### Sheets that contain titanium: density of states near the Fermi level and work function

This entry collects density of states near the Fermi level and work function for 11 sheets that contain titanium. None of the values is measured: I calculated all of them in VASP with PBE. The structures used here had been relaxed beforehand with PBEsol, not with the method of the calculations themselves.

<table>
<tr><th>crystal</th><th>DOS within 0.2 eV of the Fermi level (states/eV per atom)</th><th>work function (eV)</th></tr>
<tr><td>TiMoTe4</td><td>0.681</td><td>4.801</td></tr>
<tr><td>TiVO4</td><td>0.559</td><td>6.255</td></tr>
<tr><td>TiVTe4</td><td>0.554</td><td>4.692</td></tr>
<tr><td>TiVS4</td><td>0.551</td><td>5.561</td></tr>
<tr><td>ZrTiVS6</td><td>0.469</td><td>5.713</td></tr>
<tr><td>TiVSnS6</td><td>0.456</td><td>5.812</td></tr>
<tr><td>HfTiVS6</td><td>0.445</td><td>5.742</td></tr>
<tr><td>ZrTiSnTe6</td><td>0.431</td><td>5.014</td></tr>
<tr><td>TiMo2Se6</td><td>0.292</td><td>5.124</td></tr>
<tr><td>TiVPbS6</td><td>0.261</td><td>5.992</td></tr>
<tr><td>TiMo2S6</td><td>0.223</td><td>5.678</td></tr>
</table>

No crystal here exceeds the work function of TiVO4, which is 6.255 eV, and none falls below that of TiVTe4, which is 4.692 eV. In this table the density of states near the Fermi level and the work function show no clear relation. A near match in density of states near the Fermi level (0.559 states/eV per atom for TiVO4, 0.554 states/eV per atom for TiVTe4) does not bring a match in work function, which is 6.255 eV and 4.692 eV respectively.